**Crystals that contain indium, calculated density and mean nearest-neighbour distance**

The following table contains calculated values of the density and mean nearest-neighbour distance for 10 crystals that contain indium. The calculations were carried out in the unnamed plane-wave code with rVV10. Unlike the other columns, the mean atomic mass was not calculated but derived from the formula.

```json
[
  {"crystal": "InCuS (Pma2)", "mean atomic mass (u)": 70, "density (g/cm³)": 4.8, "mean nearest-neighbour distance (Å)": 2.34},
  {"crystal": "In8MoSe6S (P3m1)", "mean atomic mass (u)": 95, "density (g/cm³)": 5.4, "mean nearest-neighbour distance (Å)": 2.68},
  {"crystal": "InBiTe3 (Cm)", "mean atomic mass (u)": 141, "density (g/cm³)": 6.8, "mean nearest-neighbour distance (Å)": 3.03},
  {"crystal": "GaInTe3 (Cmc2_1)", "mean atomic mass (u)": 113, "density (g/cm³)": 5.6, "mean nearest-neighbour distance (Å)": 2.74},
  {"crystal": "InB2N3 (R32)", "mean atomic mass (u)": 30, "density (g/cm³)": 3.5, "mean nearest-neighbour distance (Å)": 1.58},
  {"crystal": "Ga3InTe4 (P3m1)", "mean atomic mass (u)": 104, "density (g/cm³)": 5.3, "mean nearest-neighbour distance (Å)": 2.67},
  {"crystal": "InTe (P-1)", "mean atomic mass (u)": 121, "density (g/cm³)": 6.0, "mean nearest-neighbour distance (Å)": 2.93},
  {"crystal": "InB3N4 (P-6m2)", "mean atomic mass (u)": 25, "density (g/cm³)": 3.3, "mean nearest-neighbour distance (Å)": 1.72},
  {"crystal": "In4Sb2Te8S (C2/m)", "mean atomic mass (u)": 117, "density (g/cm³)": 6.0, "mean nearest-neighbour distance (Å)": 2.93},
  {"crystal": "InGeSbS4 (R3m)", "mean atomic mass (u)": 62, "density (g/cm³)": 4.4, "mean nearest-neighbour distance (Å)": 2.64}
]
```

For most entries, a larger mean nearest-neighbour distance is accompanied by a higher density. This does not hold for InB3N4 and InB2N3. The mean nearest-neighbour distance of InB3N4 is larger (1.72 Å against 1.58 Å), but its density is lower (3.3 g/cm³ against 3.5 g/cm³). Of the crystals listed, InBiTe3 has the largest mean nearest-neighbour distance, at 3.03 Å, and InB2N3 the smallest, at 1.58 Å. Whether each of these crystals can actually be made is not established by such calculations. Some are known only on paper.